Using VASP 6.6.1 with r2SCAN, we calculated the ionisation energy and band gap for 8 films with (001) faces. The table shows what came out. All structures used here had first been relaxed with PBEsol.

```json
[
  {"crystal": "SrS(001)", "crystal structure": "rock salt", "film": "9.0 Å", "ionisation energy (eV)": 4.7, "band gap (eV)": 2.94},
  {"crystal": "Si(001)", "crystal structure": "diamond", "film": "8.2 Å, H-capped", "ionisation energy (eV)": 5.3, "band gap (eV)": 1.71},
  {"crystal": "TiO2(001)", "crystal structure": "–", "film": "7 Å, O at the surface", "ionisation energy (eV)": 6.5, "band gap (eV)": 1.89},
  {"crystal": "KCl(001)", "crystal structure": "rock salt", "film": "15.6 Å", "ionisation energy (eV)": 6.5, "band gap (eV)": 5.83},
  {"crystal": "NaBr(001)", "crystal structure": "rock salt", "film": "11.9 Å", "ionisation energy (eV)": 6.7, "band gap (eV)": 5.13},
  {"crystal": "SiO2(001)", "crystal structure": "rutile", "film": "4.0 Å", "ionisation energy (eV)": 7.3, "band gap (eV)": 2.71},
  {"crystal": "GeO2(001)", "crystal structure": "rutile", "film": "11.6 Å", "ionisation energy (eV)": 7.3, "band gap (eV)": 1.27},
  {"crystal": "CaMoO4(001)", "crystal structure": "–", "film": "8 Å, O at the surface", "ionisation energy (eV)": 7.8, "band gap (eV)": 3.72}
]
```

Of the crystals in the table, CaMoO4(001) has the highest ionisation energy, at 7.8 eV, and SrS(001) has the lowest ionisation energy, at 4.7 eV. Sorting by band gap leaves the ionisation energy without a clear pattern. Averaged over the 4 crystals that contain oxygen, the ionisation energy is 7.2 eV. For the rest it is 5.8 eV.